## Calculated formation energy and volume per atom of crystals of space group Pm

Here we report calculated formation energy and volume per atom for 7 crystals of space group Pm. All values come from r2SCAN calculations run in VASP.

```
crystal,formation energy (eV/atom),volume per atom (Å³)
In4BiSbP2,-0.194,30.97
Al2Ga5In3Sb10,-0.222,30.79
Al6Sb2AsP3,-0.505,23.61
Fe2Te3Se,-0.109,20.01
Ni3IrSi2Ge2,-0.422,13.28
HfTi2Pb3O9,-2.666,13.21
Ni3PtSi4,-0.527,12.73
```

Crystals with a larger volume per atom mostly show a higher formation energy too, although not every pair need follow this. Compare Al2Ga5In3Sb10 and Fe2Te3Se. Al2Ga5In3Sb10 has the larger volume per atom, 30.79 Å³ against 20.01 Å³, yet the formation energy of Al2Ga5In3Sb10, at -0.222 eV/atom, is lower than the -0.109 eV/atom of Fe2Te3Se. For Ni3IrSi2Ge2 and HfTi2Pb3O9 the volume per atom is nearly the same, 13.28 Å³ and 13.21 Å³, whereas the formation energy differs clearly: -0.422 eV/atom for Ni3IrSi2Ge2 and -2.666 eV/atom for HfTi2Pb3O9. Averaged over the 3 crystals that contain antimony, the volume per atom is 28.46 Å³. For the remaining crystals it is 14.81 Å³.